## Table of degree of spin polarisation near the Fermi level, net spin moment per atom and density of states near the Fermi level for crystals that contain iron

Calculations with LDA in VASP gave the degree of spin polarisation near the Fermi level, net spin moment per atom and density of states near the Fermi level shown below for 8 crystals that contain iron. Structural relaxation was done separately, with PBEsol, prior to these calculations. The mean atomic mass is given for reference. It comes from the formula, not from the calculations.

| crystal | structure | degree of spin polarisation (%) | mean atomic mass (u) | net moment per atom (μB) | DOS within 0.2 eV of the Fermi level (states/eV per atom) |
|---|---|---|---|---|---|
| Fe6CoGe | P4/mmm | 19 | 58.33 | 1.8 | 0.95 |
| MnFe3 | Cmmm | 37 | 55.62 | 1.7 | 1.21 |
| Fe2CoPt2 | I4mm | 37 | 112.16 | 1.6 | 0.97 |
| Fe2Ni2N | P4/mmm | 44 | 48.62 | 1.1 | 1.18 |
| YHfFe4 | F-43m | 11 | 81.80 | 0.9 | 0.94 |
| FeNiAu2 | P4/mmm | 76 | 127.12 | 0.9 | 1.49 |
| Fe2TeSe | Pmmn | 12 | 79.57 | 0.7 | 1.00 |
| Fe3Co3Pb2C2 | P-4m2 | 8 | 78.28 | 0.1 | 0.91 |

The degree of spin polarisation near the Fermi level is highest for FeNiAu2, at 76 %, and lowest for Fe3Co3Pb2C2, at 8 %. Sorting by density of states near the Fermi level shows a tendency: a higher density of states near the Fermi level is usually paired with a higher degree of spin polarisation near the Fermi level. The tendency does not hold for MnFe3 and Fe2Ni2N. Although MnFe3 has the higher density of states near the Fermi level, 1.21 states/eV per atom against 1.18 states/eV per atom, its degree of spin polarisation near the Fermi level of 37 % is lower than the 44 % of Fe2Ni2N.